Calculated band gaps for crystals of space group P4/nmm

Here we compare 12 crystals of space group P4/nmm. We calculate their band gaps with HSE06@PBE, using GPAW. The calculations start from crystal structures that rev-vdW-DF2 has already relaxed. The formula gives the mean atomic mass directly, independent of the calculations.

\begin{tabular}{lrr}
\hline
crystal & mean atomic mass (u) & band gap (eV) \\
\hline
SnPbF4 & 67 & 4.240 \\
CaGeCl4 & 42 & 4.109 \\
PbIF & 118 & 2.517 \\
ZnGeO2 & 43 & 2.468 \\
ZnPtO2 & 73 & 2.146 \\
MgCdO2 & 42 & 2.050 \\
MgSn2O3 & 52 & 1.796 \\
CdSnO2 & 66 & 1.502 \\
MgSn2S3 & 60 & 0.856 \\
SnS & 75 & 0.625 \\
GeSnS2 & 64 & 0.554 \\
MgSn2Se3 & 83 & 0.379 \\
\hline
\end{tabular}

Here the band gap gives no clear guide to the mean atomic mass.